We calculated the minimum direct gaps of 8 crystals that contain arsenic with PBE. The calculations were run in FLEUR. The results are in the table. Before these calculations, the structures had been relaxed with a different method, r2SCAN. The column with the mean atomic mass needs no calculation. The formula is enough to find it.

<table>
<tr><th>crystal</th><th>structure</th><th>minimum direct gap (eV)</th><th>mean atomic mass (u)</th></tr>
<tr><td>Al2InSb2As</td><td>Cm</td><td>0.5</td><td>81.20</td></tr>
<tr><td>AlIn2As3</td><td>P3m1</td><td>0.2</td><td>80.23</td></tr>
<tr><td>AlInAs2</td><td>Pmn2_1</td><td>0.6</td><td>72.91</td></tr>
<tr><td>AlIn2AsP2</td><td>P3m1</td><td>0.6</td><td>65.58</td></tr>
<tr><td>Al3InAs4</td><td>P-43m</td><td>1.4</td><td>61.93</td></tr>
<tr><td>LiAsSe2</td><td>Cc</td><td>0.8</td><td>59.95</td></tr>
<tr><td>Al2GaAs3</td><td>P3m1</td><td>1.1</td><td>58.08</td></tr>
<tr><td>BAsO4</td><td>I-4</td><td>5.2</td><td>24.95</td></tr>
</table>

Crystals with a larger minimum direct gap mostly have a lower mean atomic mass. This is a trend, not a strict rule. Al2InSb2As does not fit the trend when compared with AlIn2As3. It has the larger minimum direct gap of the two (0.5 eV and 0.2 eV). However, its mean atomic mass is higher (81.20 u and 80.23 u). The minimum direct gap is largest for BAsO4, at 5.2 eV. It is smallest for AlIn2As3, at 0.2 eV.